### Surface energy, density of states near the Fermi level and mean nearest-neighbour distance across a set of films with (111) faces

For 14 films with (111) faces, we calculated the surface energy, density of states near the Fermi level and mean nearest-neighbour distance with r2SCAN, running the unnamed code. Here is what came out.

\begin{tabular}{lrrrrr}
\hline
crystal & crystal structure & film & surface energy (J/m²) & DOS within 0.2 eV of the Fermi level (states/eV per atom) & mean nearest-neighbour distance (Å) \\
\hline
NaPb3(111) & Cu3Au type & 14.0 Å & 0.34 & 0.4 & 3.366 \\
LiAl3(111) & Cu3Au type & 20.9 Å & 0.86 & 0.4 & 2.803 \\
Al(111) & fcc & 11.7 Å & 0.97 & 0.5 & 2.824 \\
Al2Au(111) & antifluorite & 10.4 Å & 1.23 & 0.5 & 2.566 \\
YB6(111) & Pm-3m & 9.3 Å & 1.39 & 0.1 & 1.799 \\
InPt3(111) & Cu3Au type & 6.9 Å & 1.44 & 0.8 & 2.790 \\
VPt3(111) & Cu3Au type & 11.3 Å & 1.93 & 1.0 & 2.676 \\
Ti3Au(111) & Cu3Au type & 9.3 Å & 1.97 & 1.4 & 2.833 \\
HfRh3(111) & Cu3Au type & 4.5 Å & 2.29 & 1.1 & 2.635 \\
Co(111) & fcc & 8.1 Å & 2.41 & 0.7 & 2.411 \\
Ir(111) & fcc & 11.1 Å & 2.45 & 1.1 & 2.684 \\
V(111) & bcc & 16.2 Å & 2.97 & 1.6 & 2.461 \\
Mo(111) & bcc & 6.3 Å & 3.37 & 1.0 & 2.613 \\
W(111) & bcc & 5.5 Å & 3.84 & 0.7 & 2.537 \\
\hline
\end{tabular}

On the whole, the surface energy follows the density of states near the Fermi level upward, although some crystals may not fit the trend. Ti3Au(111) and W(111) go against this. The density of states near the Fermi level of Ti3Au(111) is higher (1.4 states/eV per atom versus 0.7 states/eV per atom), but its surface energy, 1.97 J/m², is lower than the 3.84 J/m² of W(111).

Co(111) and VPt3(111) break the tendency too, since VPt3(111) reaches the higher density of states near the Fermi level (1.0 states/eV per atom against 0.7 states/eV per atom) but ends up with the lower surface energy (1.93 J/m² against 2.41 J/m²). The density of states near the Fermi level ranges from 0.1 states/eV per atom for YB6(111) up to 1.6 states/eV per atom for V(111). If we take only the 3 crystals that contain aluminium, their mean density of states near the Fermi level is 0.5 states/eV per atom, while the rest of the table averages 0.9 states/eV per atom.